The table below lists the outward shift of the neighbours, defect formation energy and maximum shift of a host atom of 10 chromium vacancies, all calculated with PBEsol in the unnamed plane-wave code.

```
crystal     crystal structure                                      defect  mean outward shift of neighbours (Å)  defect formation energy (eV)  max. shift of a host atom (Å)
NaCrS2                   R-3m                Cr vacancy, cell of 27 atoms                                  0.20                          3.40                          0.214
CrWSi4                   C2/m                Cr vacancy, cell of 35 atoms                                 −0.02                          3.19                          0.056
TaCr3Ag2S8               R-3m                Cr vacancy, cell of 27 atoms                                  0.10                          3.03                          0.285
CrB                      Cmcm                Cr vacancy, cell of 23 atoms                                 −0.04                          2.67                          0.054
MnCr2O4                spinel                Cr vacancy, cell of 27 atoms                                  0.21                          2.55                          0.293
CrMo3N4                 P-6m2                Cr vacancy, cell of 31 atoms                                  0.05                          1.87                          0.182
Cr2GaC               P6_3/mmc                Cr vacancy, cell of 31 atoms                                 −0.08                          1.65                          0.079
CrAlMoC                P6_3mc                Cr vacancy, cell of 31 atoms                                 −0.04                          1.59                          0.065
ZnCr2Se2O2                 Cm  Cr vacancy (site 3 of 3), cell of 27 atoms                                  0.31                          1.52                          0.502
CrSi                    P2_13                Cr vacancy, cell of 31 atoms                                 −0.04                          1.00                          0.207
```

In general, the maximum shift of a host atom and the outward shift of the neighbours go up together, although not in every case. This does not hold for the Cr vacancy in Cr2GaC and the Cr vacancy in CrWSi4, though: the maximum shift of a host atom of the Cr vacancy in Cr2GaC is larger (0.079 Å compared with 0.056 Å), yet its outward shift of the neighbours is smaller than that of the Cr vacancy in CrWSi4 (−0.08 Å compared with −0.02 Å). Looking at the maximum shift of a host atom, the two ends are the Cr vacancy in ZnCr2Se2O2 (0.502 Å) and the Cr vacancy in CrB (0.054 Å). All defects here are neutral. Their energies are given for atoms exchanged with the pure elements.